**Films that contain nickel: work function and density of states near the Fermi level**

What follows is a table of 17 films that contain nickel together with their work function and density of states near the Fermi level. The values are not measured but calculated, using LDA as implemented in CP2K. The geometries on which these values rest were obtained earlier by relaxation with r2SCAN.

| crystal | crystal structure | film | work function (eV) | DOS within 0.2 eV of the Fermi level (states/eV per atom) |
|---|---|---|---|---|
| VNi2(100) | Immm | 5.0 Å | 4.6 | 1.54 |
| TlNi2S2(101) | I4/mmm | 10.7 Å | 4.8 | 0.97 |
| Ni4Mo(100) | I4/m | 11.3 Å | 5.0 | 0.97 |
| YAl3Ni(010) | Pnma | 4.0 Å | 3.9 | 0.95 |
| Ni3Si(311) | Cu3Au type | 7.3 Å | 4.9 | 0.94 |
| InNi3Bi(11-20) | P-6m2 | 4.3 Å | 4.3 | 0.92 |
| Ni3Ag2Sn2(010) | Cm | 4.0 Å | 4.7 | 0.91 |
| KNi2Se2(100) | I4/mmm | 3.9 Å | 4.5 | 0.84 |
| CaNiGe(100) | P4/nmm | 8.3 Å | 3.3 | 0.69 |
| NiSbS(001) | P2_13 | 5.9 Å | 4.7 | 0.64 |
| NiAg2Sn(100) | P4/nmm | 6.3 Å | 4.8 | 0.64 |
| LaNi2P2(100) | I4/mmm | 4.0 Å | 3.8 | 0.61 |
| NiGe(001) | Pnma | 5.7 Å | 4.4 | 0.55 |
| KNi2Sb2P2(100) | Immm | 12.6 Å | 4.1 | 0.53 |
| Co2NiSi6(100) | I4/mmm | 5.6 Å | 5.1 | 0.51 |
| NiCu6(100) | C2/m | 4.1 Å | 5.1 | 0.48 |
| NiSi(001) | P2_13 | 8.9 Å | 4.9 | 0.32 |

Averaged over the 3 crystals that contain silicon, the work function comes to 5.0 eV, compared with 4.4 eV for the remainder. If one sets the density of states near the Fermi level against the work function, no consistent pattern emerges for these crystals.